Table of distance to the site's neighbours and change in volume per atom for point defects in crystals that contain tellurium

The following data cover 10 point defects in crystals that contain tellurium. For each, the table gives the distance to the site's neighbours and change in volume per atom, calculated with MACE-MPA-0 in MACE 0.3.16.

```
crystal	crystal structure	defect	mean distance to neighbours (Å)	change in volume (%)
MgZn3TeS3	P3m1	Sb-doped, cell of 32 atoms	2.5810	-0.42
CdCu2SnTe2Se2	Fmm2	Zn-doped, cell of 32 atoms	2.6112	1.15
ZnTe	zinc blende	6.25% Ga	2.7014	-0.33
ZnCdTe2	P3m1	B-doped, +1.5% biaxial strain in the (0001) plane, cell of 36 atoms	2.3626	-0.93
AlCuTe2	R-3m	Pb-doped, cell of 28 atoms	3.0872	4.73
AgInTe2	R3m	Cu-doped, cell of 28 atoms	2.5980	-1.80
CdHgTeSe	Pmm2	25% Cl	3.1089	1.58
Mg7CdTe2S6	P3m1	14.3% Au	2.6580	-0.91
ZnCd3Te3Se	R3m	P-doped, cell of 32 atoms	2.4494	-1.74
PtTe	NiAs type	Sb-doped, cell of 32 atoms	3.0141	2.06
```

The distance to the site's neighbours and the change in volume per atom tend to go together here. Where the distance to the site's neighbours is larger, the change in volume per atom is mostly larger as well. One exception is Cu-doped AgInTe2. Its distance to the site's neighbours is larger than that of B-doped ZnCdTe2 (2.5980 Å against 2.3626 Å), yet its change in volume per atom is smaller (-1.80 % against -0.93 %). The change in volume per atom ranges from -1.80 % for Cu-doped AgInTe2 to 4.73 % for Pb-doped AlCuTe2.